### Sulfur vacancies: maximum gap near the Fermi level and maximum shift of a host atom

This page collects maximum gap near the Fermi level and maximum shift of a host atom for 14 sulfur vacancies. All values come from PBE+D3(BJ) calculations in VASP.

| crystal | crystal structure | defect | max. gap near the Fermi level (eV) | max. shift of a host atom (Å) |
|---|---|---|---|---|
| ZrSnS4 | P2/m | S vacancy (next to 1 Sn and 2 Zr), cell of 23 atoms | 0.22 | 0.387 |
| Mo4SeS7 | Cm | S vacancy (site 4 of 7), cell of 23 atoms | 0.23 | 0.042 |
| MoSeS | P3m1 | S vacancy (site 2 of 4), cell of 35 atoms | 0.23 | 0.085 |
| W3MoSe3S5 | Cm | S vacancy (site 5 of 5), cell of 23 atoms | 0.25 | 0.056 |
| W2Mo2Se5S3 | P3m1 | S vacancy (site 3 of 3), cell of 35 atoms | 0.29 | 0.090 |
| Ga4Se3S | P3m1 | S vacancy, −2.4% biaxial strain in the (0001) plane, cell of 31 atoms | 0.42 | 0.180 |
| W3MoS8 | P-6m2 | S vacancy (site 2 of 4), cell of 47 atoms | 0.42 | 0.052 |
| W2SeS3 | P-6m2 | S vacancy (site 3 of 3), cell of 35 atoms | 0.45 | 0.030 |
| SnS2 | P6_3mc | S vacancy (site 1 of 2), cell of 23 atoms | 0.46 | 0.672 |
| Sn3SeS5 | P3m1 | S vacancy (site 5 of 5), cell of 35 atoms | 0.52 | 0.691 |
| Ga2In2Se3S | P3m1 | S vacancy, cell of 31 atoms | 0.52 | 0.078 |
| WSeS | P3m1 | S vacancy (site 2 of 4), cell of 35 atoms | 0.53 | 0.044 |
| ZrS2 | CdI2 type | S vacancy, −4.5% biaxial strain in the (0001) plane, cell of 26 atoms | 0.60 | 0.261 |
| InS | R3m | S vacancy (site 1 of 2), cell of 27 atoms | 0.91 | 0.311 |

In this table, maximum gap near the Fermi level and maximum shift of a host atom show no clear relation.